**Distance to the site's neighbours and change in volume per atom of point defects in crystals that contain antimony: calculated values**

Listed below are 17 point defects in crystals that contain antimony with their distance to the site's neighbours and change in volume per atom. These are calculated values, obtained with rVV10 in the unnamed code.

| crystal | crystal structure | defect | mean distance to neighbours (Å) | change in volume (%) |
|---|---|---|---|---|
| SnSb2Te4 | R-3m | Se-doped, cell of 28 atoms | 2.8902 | -1.003 |
| GeSb2Te2Se2 | R3m | 5.56% As | 2.8088 | -0.267 |
| GeSb4Te7 | P-3m1 | Si-doped, cell of 48 atoms | 3.0601 | -1.206 |
| Ge2Sb2Te5 | P-3m1 | 25% Sn | 3.1931 | -0.660 |
| Sb2TeSe2 | R3m | Ge-doped, cell of 35 atoms | 2.9215 | -0.991 |
| GeSb2Te2S2 | R3m | 25% Cl | 3.1169 | -1.623 |
| SnBiSbTe4 | C2/m | In-doped, cell of 42 atoms | 3.2157 | -0.456 |
| Bi2Sb2Te5S | Cm | Sn-doped, cell of 30 atoms | 3.1680 | -0.194 |
| SbAsSe3 | Pnma | Mg-doped, cell of 40 atoms | 2.7453 | -0.964 |
| PbSb4Te7 | P-3m1 | 25% Sn | 3.1712 | -0.687 |
| GeSb2Se4 | R3m | Ga-doped, cell of 28 atoms | 2.4652 | 0.970 |
| SnSb2Te2Se2 | R3m | In-doped, cell of 28 atoms | 2.8156 | -0.902 |
| Bi2Sb2Te3Se3 | R3m | 16.7% I | 3.1967 | 1.607 |
| Sb2S3 | Pnma | Cu-doped, cell of 40 atoms | 2.4491 | -0.966 |
| Sb2Te3 | R-3m | Mn-doped, cell of 35 atoms | 2.8833 | -1.692 |
| GeSb2Te4 | R3m | B-doped, cell of 28 atoms | 2.9209 | -1.062 |
| GeBi2Sb2Se7 | P3m1 | Sn-doped, cell of 36 atoms | 2.9766 | -0.720 |

There is no evident connection between the change in volume per atom and the distance to the site's neighbours among these crystals. The distance to the site's neighbours is largest for In-doped SnBiSbTe4 and smallest for Cu-doped Sb2S3, at 3.2157 Å and 2.4491 Å. The 13 crystals that contain tellurium have a mean distance to the site's neighbours of 3.0278 Å, the others one of 2.6590 Å.